Listed below are the density, formation energy, volume per atom and bulk modulus of 19 crystals of two elements, as obtained from calculations at the PBEsol level with VASP.

\begin{tabular}{lrrrrr}
\hline
crystal & structure & density (g/cm³) & formation energy (eV/atom) & volume per atom (Å³) & bulk modulus (GPa) \\
\hline
In2S3 & Cc & 4.260 & -0.5551 & 25.399 & 23.3 \\
PtMo3 & Pm-3n & 13.164 & -0.1352 & 15.229 & 292.2 \\
Al2Ni & I4/mmm & 4.745 & -0.3993 & 13.141 & 133.7 \\
NiGe & CsCl type & 8.669 & -0.1312 & 12.578 & 154.9 \\
GeSn & wurtzite & 5.576 & 0.0435 & 28.490 & 53.0 \\
NbSi2 & P6\_222 & 5.741 & -0.6654 & 14.373 & 188.1 \\
MgAl7 & P-6m2 & 2.622 & 0.0271 & 16.876 & 72.1 \\
RuO2 & Pa-3 & 7.901 & -1.1113 & 9.322 & 314.5 \\
WMo3 & Fm-3m & 12.684 & -0.0088 & 15.438 & 292.2 \\
Pt3Ru5 & P-6m2 & 16.175 & 0.0101 & 13.995 & 318.8 \\
Al2Ru & I4/mmm & 6.274 & -0.6639 & 13.679 & 179.5 \\
Li3Pd & I4/mmm & 3.723 & -0.2502 & 14.188 & 39.2 \\
SiSn2 & I4\_1/amd & 6.415 & 0.1453 & 22.911 & 66.0 \\
SiSb2 & Pa-3 & 6.177 & 0.1881 & 24.337 & 64.2 \\
Fe3Ag & Cu3Au type & 9.087 & 0.3539 & 12.582 & 179.6 \\
AlAs & NiAs type & 4.686 & -0.2632 & 18.054 & 90.5 \\
TiPd7 & Fm-3m & 11.332 & -0.3312 & 14.522 & 204.6 \\
Zn3Pb & Cu3Au type & 8.835 & 0.2327 & 18.952 & 57.5 \\
TaRh3 & Cu3Au type & 14.290 & -0.6203 & 14.225 & 294.4 \\
\hline
\end{tabular}

Pt3Ru5 shows the highest density in the set, 16.175 g/cm³, while the lowest density, 2.622 g/cm³, is found for MgAl7. Crystals with a higher bulk modulus tend to have a higher density as well, although the trend is not without exceptions. An exception is NbSi2. Its bulk modulus (188.1 GPa) is higher than that of Zn3Pb (57.5 GPa), yet its density, 5.741 g/cm³, is lower than the 8.835 g/cm³ of Zn3Pb. The tendency is also not borne out by MgAl7 and GeSn. In this case the crystal with the higher bulk modulus, MgAl7 at 72.1 GPa versus 53.0 GPa, has the lower density, 2.622 g/cm³ against 5.576 g/cm³. Although RuO2 and Pt3Ru5 are close in bulk modulus, at 314.5 GPa and 318.8 GPa, their density differs markedly, being 7.901 g/cm³ and 16.175 g/cm³ respectively. The mean density is 4.582 g/cm³ for the 4 entries that contain aluminium and 8.935 g/cm³ for all other entries.